Calculated values (PBEsol, VASP 6.6.1) of the band gap, mean nearest-neighbour distance and formation energy are tabulated for 13 crystals of space group Immm that contain chlorine. Mean atomic masses are taken from the formulas, not from the calculations.

| crystal | mean atomic mass (u) | band gap (eV) | mean nearest-neighbour distance (Å) | formation energy (eV/atom) |
|---|---|---|---|---|
| Ag3SCl2 | 71 | 0.0 | 2.6002 | -0.2526 |
| Ca2Hf2GeCl5 | 69 | 0.0 | 2.6330 | -1.5557 |
| Ba2Hf2SiCl5 | 84 | 0.0 | 2.6983 | -1.5741 |
| Ca2Hf2SnCl5 | 73 | 0.0 | 2.6756 | -1.4048 |
| Ag5Br2Cl3 | 81 | 0.6 | 2.7303 | -0.4010 |
| Ag5I2Cl3 | 90 | 0.6 | 2.7555 | -0.3623 |
| Tl2BiAsCl8 | 81 | 1.2 | 2.6252 | -0.8667 |
| Rb2CdI3Cl | 100 | 1.9 | 3.0480 | -1.3388 |
| Rb2CdICl3 | 74 | 2.4 | 2.8020 | -1.4878 |
| Na4AgBr2Cl3 | 47 | 2.6 | 2.7848 | -1.4799 |
| Na5Br2Cl3 | 38 | 4.2 | 2.8202 | -1.7671 |
| Cs5Br2Cl3 | 93 | 4.4 | 3.4670 | -1.9640 |
| K3Na2Cl5 | 34 | 4.9 | 2.9069 | -1.9060 |

The mean nearest-neighbour distance ranges from 2.6002 Å for Ag3SCl2 to 3.4670 Å for Cs5Br2Cl3. Crystals with a larger mean nearest-neighbour distance mostly have a larger band gap as well. An exception is Ba2Hf2SiCl5: its mean nearest-neighbour distance is larger than that of Tl2BiAsCl8 (2.6983 Å against 2.6252 Å), yet its band gap is smaller (0.0 eV against 1.2 eV).